Change in volume per atom and maximum atomic spin moment across point defects in crystals that contain nitrogen

This table gathers the change in volume per atom and maximum atomic spin moment of 10 point defects in crystals that contain nitrogen, all computed at the PBEsol level with VASP.

| crystal | crystal structure | defect | change in volume (%) | max. spin moment of an atom (μB) |
|---|---|---|---|---|
| Mg4VN4 | P-43m | 6.25% C | 0.3 | 0.91 |
| Al5GaN6 | R3 | 4.17% C | 0.7 | 0.28 |
| Fe3N | P6_322 | S-doped, cell of 24 atoms | 4.3 | 1.99 |
| GaAl3N4 | P3m1 | Fe-doped, cell of 32 atoms | 0.1 | 3.73 |
| VFeN2 | P-4m2 | Mn-doped, cell of 32 atoms | −0.9 | 0.07 |
| Ge2SiN4 | I-42d | Ga-doped, cell of 28 atoms | 0.8 | 0.07 |
| SiGe5N8 | I-4 | In-doped, cell of 28 atoms | 3.3 | 0.12 |
| Ga3InN4 | P3m1 | 8.33% Mn | 0.2 | 3.46 |
| HfGe5N8 | I-4 | Ga-doped, cell of 28 atoms | 0.7 | 0.07 |
| AlN | Cmc2_1 | 12.5% Cd, +3% biaxial strain in the (10-10) plane | 2.7 | 0.19 |

The spread in change in volume per atom is bounded by Mn-doped VFeN2, at −0.9 %, and S-doped Fe3N, at 4.3 %. Within this set, change in volume per atom and maximum atomic spin moment vary without an evident link.